Calculated formation energy and volume per atom for 8 crystals of three elements follow. Method: PBE, program: Quantum ESPRESSO.

```
crystal                formation energy (eV/atom)  volume per atom (Å³)
GeSb2Te4 (I-4m2)                           −0.005                  32.4
Zn3HgTe4 (P3m1)                            −0.355                  31.3
HfCo2Si2 (I4/mmm)                          −0.756                  13.4
LiCo7O8 (R-3m)                             −0.776                   9.2
TiAgS2 (R3m)                               −0.841                  17.8
Ge5Te4S (I4/mmm)                           −0.063                  25.9
TiTa5C6 (Cmmm)                             −0.730                  11.1
CdCuSb (half-Heusler)                      −0.007                  21.6
```

Formation energy and volume per atom tend to rise together: where formation energy is higher, volume per atom is usually larger. The tendency does not hold for TiTa5C6 and TiAgS2. Despite a higher formation energy (−0.730 eV/atom against −0.841 eV/atom), TiTa5C6 has a smaller volume per atom, 11.1 Å³ against 17.8 Å³. A further case runs against the trend. Zn3HgTe4 has a formation energy of −0.355 eV/atom and a volume per atom of 31.3 Å³, while CdCuSb has −0.007 eV/atom and 21.6 Å³, so CdCuSb has the higher formation energy of the two, yet its volume per atom is smaller. At the top of the volume per atom range is GeSb2Te4 with 32.4 Å³. At the bottom is LiCo7O8 with 9.2 Å³. The 3 crystals that contain tellurium have a mean volume per atom of 29.9 Å³. The others average 14.6 Å³.